Table 1 lists the bulk modulus, Young's modulus and longitudinal speed of sound of 10 crystals of space group R3m that contain carbon. I calculated all values with PET-OMAD-S in UPET.

```
crystal,bulk modulus (GPa),Young's modulus (GPa),longitudinal speed of sound (km/s)
Hf2Ti2C3N,238.3,422,7.029
HfTi3CN3,249.6,407,7.763
HfTaVC2,206.4,324,5.684
TiTaVC2,207.0,295,6.388
TiSiC2,179.6,185,8.739
NbVC2,203.7,157,7.085
ZrNbSiC,161.6,155,6.154
HfSiC2,165.6,148,5.697
ZrSiC2,160.0,147,7.191
Si5Ge4C,87.6,122,6.263
```

I observe a general tendency for the bulk modulus to be higher in crystals whose Young's modulus is higher, with some exceptions. This does not hold for Hf2Ti2C3N and HfTi3CN3. Although Hf2Ti2C3N has the higher Young's modulus (422 GPa against 407 GPa), its bulk modulus (238.3 GPa) is lower than that of HfTi3CN3 (249.6 GPa). Splitting the table, the 5 crystals that contain silicon average 150.9 GPa in bulk modulus, while the others average 221.0 GPa.